This table collects calculated surface energy and band gap for 9 films with (110) faces that contain oxygen, obtained with PBEsol in VASP.

| crystal | crystal structure | film | surface energy (J/m²) | band gap (eV) |
|---|---|---|---|---|
| Li2SiO3(110) | Cmc2_1 | 4.7 Å | 0.99 | 3.94 |
| CaV2O6(110) | C2/m | 10.3 Å | 0.52 | 2.56 |
| MgV2O6(110) | C2/m | 9.8 Å | 0.58 | 2.47 |
| BaO2(110) | I4/mmm | 10.7 Å | 0.44 | 2.30 |
| K2HgO2(110) | I4/mmm | 8.3 Å | 0.19 | 2.24 |
| VCrO4(110) | Cmcm | 4.6 Å | 0.42 | 0.34 |
| TaWO4(110) | I4_1md | 4.9 Å | 1.64 | 0.00 |
| CuAgO4(110) | Imma | 6.1 Å | 0.45 | 0.00 |
| LaO(110) | rock salt | 7.2 Å | 1.48 | 0.00 |

The surface energy ranges from 0.19 J/m² for K2HgO2(110) to 1.64 J/m² for TaWO4(110). Across the table, knowing the band gap of a crystal says little about its surface energy.